Calculated density and volume per atom for crystals of space group R-3m

Below are the density and volume per atom of 9 crystals of space group R-3m. They were calculated with VASP, using PBE. Mean atomic masses were taken from the formulas and did not come from the calculations.

| crystal | density (g/cm³) | mean atomic mass (u) | volume per atom (Å³) |
|---|---|---|---|
| Ti2Al3N5 | 4.582 | 25 | 8.9 |
| ZnS | 4.871 | 49 | 16.6 |
| Ti4W | 7.394 | 75 | 16.9 |
| PdGe2 | 7.997 | 84 | 17.4 |
| VSn | 7.707 | 85 | 18.3 |
| GaGe | 6.006 | 71 | 19.7 |
| Ge4Sn | 6.287 | 82 | 21.6 |
| HgSbSe2 | 7.575 | 120 | 26.3 |
| Bi2Te5 | 7.392 | 151 | 33.9 |

Bi2Te5 had the largest volume per atom in the table (33.9 Å³), and Ti2Al3N5 had the smallest volume per atom (8.9 Å³). A larger volume per atom generally went together with a higher mean atomic mass. One exception was GaGe: its volume per atom was larger than that of PdGe2 (19.7 Å³ against 17.4 Å³), yet its mean atomic mass was lower (71 u against 84 u).